Here are 15 crystals that contain tungsten. For each one we give the elastic constant C11, Poisson's ratio and elastic constant C12, calculated with MACE-MPA-0 in MACE.

```
crystal    structure  C11 (GPa)  Poisson's ratio  C12 (GPa)
WMoSi2Ge2     P4/mmm        409            0.197      122.7
WMo3N4         P-6m2        694            0.289      308.3
MnW3           Pm-3n        277            0.238       48.5
Nb3W5          Im-3m        511            0.339      198.0
CrWMo2N4        P3m1        621            0.302      286.9
WSiC2          P-4m2        307            0.343      115.0
Ta2RuW        P4/mmm        466            0.321      199.7
Ga2W        P6_3/mmc        141            0.393      120.5
NbWSi4      I4_1/amd        491            0.230       76.0
NiW           P4/mmm        463            0.362      240.9
HfTa2WC4         R3m        613            0.268      218.5
W2GeC       P6_3/mmc        330            0.339      151.8
TiWSi4        P4/nmm        295            0.227      154.4
Ta4WMo5       P4/mmm        501            0.354      184.2
CoW4P         P4/mcc        424            0.328      244.0
```

Ga2W has the highest Poisson's ratio in the table, at 0.393. WMoSi2Ge2 has the lowest Poisson's ratio, at 0.197. There is no clear link between the elastic constant C12 and the Poisson's ratio here.